Calculated values of volume per atom, elastic constant C11, Debye temperature and Poisson's ratio across crystals of space group P-6

For 16 crystals of space group P-6, we report the volume per atom, elastic constant C11, Debye temperature and Poisson's ratio as obtained from calculations with SevenNet-0, run in SevenNet.

| crystal | volume per atom (Å³) | C11 (GPa) | elastic Debye temperature (K) | Poisson's ratio |
|---|---|---|---|---|
| TaNbC2 | 12.251 | 375.2 | 411.5 | 0.376 |
| Co3W3Si2Ge | 13.075 | 324.6 | 311.5 | 0.394 |
| Hf3Ta2WN6 | 11.936 | 291.6 | 314.0 | 0.387 |
| TiTa2Nb2MoN6 | 11.457 | 288.0 | 365.9 | 0.398 |
| ZrTaVN3 | 11.431 | 276.0 | 382.8 | 0.388 |
| Hf3TaW2N6 | 11.682 | 271.8 | 304.0 | 0.384 |
| Ta2Co12P7 | 11.398 | 271.5 | 344.0 | 0.398 |
| HfWN2 | 11.523 | 271.0 | 281.8 | 0.406 |
| Co3Pd3Si2Ge | 12.958 | 239.3 | 339.9 | 0.375 |
| MgAuPt4 | 16.135 | 230.9 | 188.4 | 0.412 |
| Ta3Co3SiGe2 | 13.973 | 223.3 | 263.5 | 0.394 |
| Hf3Co3SiGe2 | 14.995 | 213.5 | 284.5 | 0.367 |
| MgCdPt4 | 16.471 | 190.9 | 185.0 | 0.410 |
| NaMgPt4 | 16.108 | 189.8 | 195.6 | 0.396 |
| Ti6GaBSb | 16.086 | 189.7 | 364.7 | 0.358 |
| NaY3TeSeS3 | 39.492 | 41.9 | 132.4 | 0.422 |

Across the table, crystals with a higher elastic constant C11 tend to have a smaller volume per atom, although the trend is not strict. An example that runs the other way is TaNbC2, whose elastic constant C11 of 375.2 GPa is higher than the 271.5 GPa of Ta2Co12P7, while its volume per atom, 12.251 Å³, is larger than the 11.398 Å³ found for Ta2Co12P7. Averaged over the 7 crystals that contain tantalum, the elastic constant C11 is 285.3 GPa. For the remaining crystals the mean is 210.2 GPa.